This table collects calculated formation energy and maximum zone-centre phonon frequency without LO shift for 10 crystals of three elements. The method throughout is MACE-MPA-0, and the program is MACE.

```
crystal	formation energy (eV/atom)	max. phonon at Γ, no LO shift (cm⁻¹)
Ge3Se2S (P-3m1)	-0.21	216.61
Fe2NiPt (P4mm)	-0.12	244.24
FeNi2Pt (P3m1)	0.00	261.73
Hg2PCl (R3m)	-0.17	272.37
Ti2Al4W3 (C222)	-0.02	316.65
ZrHfSi2 (Pmc2_1)	-0.89	354.58
LaYO3 (P-3m1)	-3.60	554.06
Ta3V3N4 (P4mm)	-0.97	571.27
NbSi3O8 (Cmmm)	-2.00	873.31
GeC2O6 (C222)	-1.07	1122.66
```

Broadly, the maximum zone-centre phonon frequency without LO shift moves against the formation energy: a higher formation energy mostly goes with a lower maximum zone-centre phonon frequency without LO shift. Ti2Al4W3 and Ge3Se2S show an exception. The formation energy is higher for Ti2Al4W3 (-0.02 eV/atom, against -0.21 eV/atom for Ge3Se2S), yet the maximum zone-centre phonon frequency without LO shift of Ti2Al4W3 is higher: 316.65 cm⁻¹ against 216.61 cm⁻¹. For the 3 crystals that contain oxygen, the mean maximum zone-centre phonon frequency without LO shift comes to 850.01 cm⁻¹. The remaining crystals give a mean of 319.64 cm⁻¹.